Films with (111) faces with their computed work function and surface energy

Listed are 19 films with (111) faces together with their work function and surface energy. The numbers come from calculations with PBE, run in VASP.

| crystal | crystal structure | film | work function (eV) | surface energy (J/m²) |
|---|---|---|---|---|
| Sr2CoH6(111) | Fm-3m | 8.6 Å | 1.3 | 0.51 |
| K(111) | bcc | 10.6 Å | 2.3 | 0.14 |
| Sr3Ca(111) | Cu3Au type | 13.6 Å | 2.6 | 0.36 |
| Ti2Ni(111) | antifluorite | 16.9 Å | 3.0 | 1.40 |
| GdTl3(111) | Cu3Au type | 5.5 Å | 3.4 | 0.54 |
| LaPb3(111) | Cu3Au type | 11.5 Å | 3.5 | 0.46 |
| LaSn3(111) | Cu3Au type | 11.1 Å | 3.6 | 0.47 |
| CeSn3(111) | Cu3Au type | 10.9 Å | 3.8 | 0.59 |
| In(111) | bcc | 8.8 Å | 3.8 | 0.33 |
| Fe(111) | bcc | 4.1 Å | 3.9 | 2.60 |
| Al(111) | fcc | 7.0 Å | 3.9 | 0.78 |
| PtSn2(111) | fluorite | 11.3 Å | 4.1 | 0.48 |
| W(111) | bcc | 12.9 Å | 4.1 | 3.61 |
| TiH2(111) | fluorite | 7.7 Å | 4.2 | 1.28 |
| Ti3Sn(111) | Cu3Au type | 4.8 Å | 4.2 | 1.42 |
| MnNi3(111) | Cu3Au type | 4.1 Å | 4.7 | 1.96 |
| Ru(111) | fcc | 8.8 Å | 4.9 | 2.45 |
| Co(111) | fcc | 8.1 Å | 5.0 | 2.05 |
| MnPt3(111) | Cu3Au type | 9.1 Å | 5.2 | 1.65 |

By and large, the work function and the surface energy rise together here: where the work function is larger, the surface energy is usually higher too. The trend does not hold for PtSn2(111) compared with Ti2Ni(111). Although PtSn2(111) has the larger work function, 4.1 eV against 3.0 eV, its surface energy of 0.48 J/m² is lower than the 1.40 J/m² of Ti2Ni(111). Likewise, In(111) has a larger work function than Sr2CoH6(111) (3.8 eV and 1.3 eV), while its surface energy of 0.33 J/m² is lower than the 0.51 J/m² found for Sr2CoH6(111). Of all entries, MnPt3(111) has the largest work function (5.2 eV) and Sr2CoH6(111) has the smallest work function (1.3 eV).